Calculated mean nearest-neighbour distance, density of states at the Fermi level and density are tabulated for 11 crystals that contain nitrogen. Calculations were done with PBEsol in GPAW.

| crystal | mean nearest-neighbour distance (Å) | DOS at the Fermi level (states/eV per atom) | density (g/cm³) |
|---|---|---|---|
| Fe3NiN (Pm-3m) | 2.0196 | 1.131 | 7.7 |
| HfN (wurtzite) | 2.1085 | 0.709 | 11.0 |
| TaN (zinc blende) | 2.0429 | 0.707 | 12.3 |
| HfN (zinc blende) | 2.1126 | 0.320 | 11.0 |
| TaN (wurtzite) | 1.9685 | 0.230 | 12.6 |
| TaMoCN (Cm) | 2.1681 | 0.139 | 12.0 |
| Al2PN (P-4m2) | 2.0615 | 0.110 | 2.8 |
| TaWCN (Cm) | 2.1750 | 0.095 | 15.4 |
| TaN (P-62m) | 2.0778 | 0.092 | 14.4 |
| ScN (rock salt) | 2.2323 | 0.025 | 4.4 |
| YSc2N3 (P-3m1) | 2.2834 | 0.021 | 5.0 |

Where the density of states at the Fermi level is higher, the mean nearest-neighbour distance is usually smaller. Compare HfN (wurtzite) (density of states at the Fermi level 0.709 states/eV per atom, mean nearest-neighbour distance 2.1085 Å) with TaN (wurtzite) (density of states at the Fermi level 0.230 states/eV per atom, mean nearest-neighbour distance 1.9685 Å). HfN (wurtzite) has the higher density of states at the Fermi level, yet the larger mean nearest-neighbour distance. Another exception is given by HfN (zinc blende) and Al2PN. The density of states at the Fermi level of HfN (zinc blende) is higher, at 0.320 states/eV per atom against 0.110 states/eV per atom, but its mean nearest-neighbour distance of 2.1126 Å is larger than that of Al2PN, which is 2.0615 Å. Fe3NiN has the highest density of states at the Fermi level in the table, at 1.131 states/eV per atom. YSc2N3 has the lowest, at 0.021 states/eV per atom.